This table covers 9 crystals of two elements. Their band gaps were calculated in VASP 6.6.1 at the HSE06+D3(BJ) level. All crystal structures used here come from an earlier relaxation with r2SCAN+D3(BJ). Mean atomic mass is set by the formula alone and is not a calculated quantity.

```
crystal    structure  band gap (eV)  mean atomic mass (u)
SnSe2            R3m           0.00                  92.2
BeSe        wurtzite           4.09                  44.0
BS              R-3m           2.91                  21.4
BeSe     zinc blende           3.48                  44.0
As2S3         P2_1/c           2.75                  49.2
MoSe2            R3m           1.40                  84.6
RuO4            C2/c           3.50                  33.0
BTe            P-3m1           2.28                  69.2
ZnTe            R-3m           1.70                  96.5
```

In this set, the band gap is largest for BeSe (wurtzite) (4.09 eV) and smallest for SnSe2 (0.00 eV). As the mean atomic mass rises, the band gap mostly drops, though not in every case. Compare BeSe (wurtzite) and BS: BeSe (wurtzite) has the higher mean atomic mass, 44.0 u against 21.4 u, yet its band gap of 4.09 eV is larger than the 2.91 eV found for BS.